# Crystals of space group P-6m2 and their degree of spin polarisation near the Fermi level and volume per atom

Below, the table shows the degree of spin polarisation near the Fermi level and volume per atom of 9 crystals of space group P-6m2, as we calculate them with vdW-DF-cx in SIESTA 5.4.2.

```
crystal  degree of spin polarisation (%)  volume per atom (Å³)
ZnFeO2                             96.38                  11.4
CoW6Mo                              9.04                  15.4
InCo2Sb                            39.28                  17.0
VMoS4                              36.87                  17.2
ZnCoO2                             92.51                  11.1
ReWTe4                             21.87                  24.9
ReMoSe4                             6.59                  20.0
ReMoTe4                            19.73                  25.0
MnZnO2                             80.49                  12.0
```

The degree of spin polarisation near the Fermi level ranges from 6.59 % for ReMoSe4 up to 96.38 % for ZnFeO2. Most crystals follow one pattern here: the higher the degree of spin polarisation near the Fermi level, the smaller the volume per atom.

Compared with CoW6Mo, VMoS4 goes against the trend. It has a higher degree of spin polarisation near the Fermi level, 36.87 % instead of 9.04 %, and still its volume per atom of 17.2 Å³ is larger than the 15.4 Å³ of CoW6Mo. Taking the 3 crystals that contain oxygen as one group, we obtain a mean degree of spin polarisation near the Fermi level of 89.79 %. The other crystals give 22.23 %.